Lattice parameter a, effective electron mass, minimum direct gap and lattice parameter b of crystals of space group I2_12_12_1 that contain sulfur

The table below gathers 11 crystals of space group I2_12_12_1 that contain sulfur and gives their lattice parameter a, effective electron mass, minimum direct gap and lattice parameter b, all calculated with PBEsol in VASP.

```
crystal   a (Å)  electron mass (mₑ)  minimum direct gap (eV)   b (Å)
NaInTeS  6.6464                0.20                    1.555  7.0123
ScAgTeS  5.8292                0.66                    1.316  6.2637
GaAgTeS  5.7789                0.08                    0.511  6.1460
AlAgTeS  5.8268                0.17                    1.058  6.1309
Cd2SeS   5.9618                0.08                    0.704  5.9625
GaAgSeS  5.6747                0.09                    0.637  5.8725
AlAgSeS  5.6831                0.17                    1.482  5.8405
GeSeS    5.5857                0.51                    1.755  5.7964
AlAuSeS  5.6293                0.12                    0.610  5.7116
AlCuTeS  5.6219                0.18                    0.715  5.6469
TiSeS    5.4725                1.32                    1.427  5.5056
```

TiSeS has the smallest lattice parameter a in the table (5.4725 Å), and NaInTeS the largest (6.6464 Å). There is a general trend linking the two properties. Crystals whose lattice parameter a is larger mostly have a lattice parameter b that is larger too. The comparison between Cd2SeS and GaAgTeS breaks the pattern. The lattice parameter a is 5.9618 Å for Cd2SeS and 5.7789 Å for GaAgTeS, but the lattice parameter b of Cd2SeS, 5.9625 Å, is smaller than the 6.1460 Å found for GaAgTeS.